### Computed maximum atomic spin moment and maximum gap near the Fermi level of point defects in crystals that contain platinum

This record gives calculated maximum atomic spin moment and maximum gap near the Fermi level for 8 point defects in crystals that contain platinum. The calculations were run in VASP with HSE06. Structural relaxation had been done separately, with r2SCAN.

| crystal | crystal structure | defect | max. spin moment of an atom (μB) | max. gap near the Fermi level (eV) |
|---|---|---|---|---|
| ZnPt3O6 | Cmmm | Pt vacancy (4-fold site), cell of 29 atoms | 0.474 | 1.635 |
| Ti2GaPt2Sb | I-42d | V-doped, cell of 24 atoms | 1.810 | 1.095 |
| Cs2PtI6 | Fm-3m | I vacancy, cell of 35 atoms | 0.400 | 1.021 |
| PtSn3SeS7 | R3m | As-doped, cell of 48 atoms | 0.300 | 0.869 |
| ZrPtSe2S2 | – | 8.33% Cl, sheet | 0.153 | 0.761 |
| ScPtSb | half-Heusler | Sc-on-Sb antisite, cell of 24 atoms | 0.275 | 0.658 |
| PtTe2 | – | 4.17% P, sheet | 0.205 | 0.576 |
| PtS | P4_2/mmc | Sn-doped, cell of 32 atoms | 0.309 | 0.478 |

As a rule, where the maximum atomic spin moment was larger, the maximum gap near the Fermi level was larger too. Against the tendency, Sn-doped PtS shows a larger maximum atomic spin moment than ZrPtSe2S2 with 8.33% Cl (0.309 μB vs. 0.153 μB), while its maximum gap near the Fermi level is smaller (0.478 eV vs. 0.761 eV).